PET-OMat-S+D3(BJ) calculations in UPET give the maximum shift of a host atom and defect formation energy shown below for 11 point defects in crystals that contain antimony.

| crystal | crystal structure | defect | max. shift of a host atom (Å) | defect formation energy (eV) |
|---|---|---|---|---|
| AlIn3Sb2P2 | R3m | Al vacancy, cell of 31 atoms | 2.09 | 1.429 |
| Li7SbO6 | R3 | Li interstitial, cell of 29 atoms | 2.03 | -0.699 |
| AlSbSe3 | P3m1 | Al interstitial, cell of 36 atoms | 1.78 | -0.200 |
| SbSI | Pnma | S interstitial, cell of 25 atoms | 1.33 | 1.211 |
| AlGaIn4Sb6 | Pm | Sb-on-In antisite (site 4 of 4), cell of 24 atoms | 0.47 | 1.198 |
| Bi2Sb4Te7Se2 | Cm | Te vacancy (site 2 of 7), cell of 29 atoms | 0.40 | 1.669 |
| InBi2SbTe6 | – | Te vacancy (next to 2 Bi and 1 In), sheet, cell of 19 atoms | 0.35 | 1.171 |
| BiSb3Te3S3 | Cm | Li interstitial, cell of 31 atoms | 0.33 | -1.237 |
| BiSbS3 | P2_1/m | Li interstitial, cell of 31 atoms | 0.24 | -1.514 |
| Al3In3Sb4As2 | P3m1 | As-on-Sb antisite (site 2 of 4), cell of 48 atoms | 0.15 | -0.402 |
| AlSb | Cmc2_1 | Al-on-Sb antisite, −1% biaxial strain in the (10-10) plane, cell of 32 atoms | 0.12 | 2.456 |

Across these crystals, the maximum shift of a host atom says little about the defect formation energy. The energies given are for neutral defects and for exchange of atoms with the pure elements.